This entry collects 13 indium vacancies in crystals that contain phosphorus. For each one I list the defect formation energy and outward shift of the neighbours, calculated in MACE at the MACE-MPA-0 level.

```
crystal     crystal structure                                               defect  defect formation energy (eV)  mean outward shift of neighbours (Å)
In5Sb2AsP2                 Cm           In vacancy (site 2 of 5), cell of 29 atoms                         2.099                                 −0.61
InBAsP                   P3m1                         In vacancy, cell of 35 atoms                         0.633                                 −0.41
AlIn6As6P                  Cm           In vacancy (site 5 of 6), cell of 27 atoms                         2.312                                 −0.32
In4Sb3P                 P-43m                         In vacancy, cell of 31 atoms                         1.445                                 −0.31
Ga3In3As5P               Pmm2  In vacancy (next to 2 As and 2 P), cell of 23 atoms                         2.471                                 −0.31
Al2GaIn3P6               P3m1           In vacancy (site 1 of 3), cell of 35 atoms                         2.789                                 −0.30
Ga2In2AsP3                R3m  In vacancy (next to 1 As and 3 P), cell of 31 atoms                         2.174                                 −0.28
Ga2InP3                 I-4m2                         In vacancy, cell of 29 atoms                         2.225                                 −0.23
Al2GaIn2P5                 Cm           In vacancy (site 2 of 2), cell of 29 atoms                         2.702                                 −0.21
GaInP2                  P-4m2                         In vacancy, cell of 31 atoms                         2.377                                 −0.20
InP               zinc blende                         In vacancy, cell of 31 atoms                         2.679                                 −0.18
In4AsPO10                  P1           In vacancy (site 4 of 4), cell of 31 atoms                         4.123                                  0.13
In2PN                     R3m   In vacancy (next to 3 N and 1 P), cell of 27 atoms                         2.590                                  0.33
```

On the whole the defect formation energy goes up with the outward shift of the neighbours, with some exceptions. One exception is the In vacancy in GaInP2: its outward shift of the neighbours is larger than that of the In vacancy in Al2GaIn3P6 (−0.20 Å against −0.30 Å), yet its defect formation energy is lower (2.377 eV against 2.789 eV).

There is one more case of this kind. Although the outward shift of the neighbours of the In vacancy in Ga2InP3 (−0.23 Å) is larger than that of the In vacancy in Ga3In3As5P (−0.31 Å), the defect formation energy of the In vacancy in Ga2InP3 is lower, 2.225 eV compared with 2.471 eV for the In vacancy in Ga3In3As5P. Of all rows, the In vacancy in In4AsPO10 shows the highest defect formation energy, at 4.123 eV. The lowest defect formation energy belongs to the In vacancy in InBAsP, at 0.633 eV.

I treat the defects as neutral and take the pure elements as the reservoir for added or removed atoms.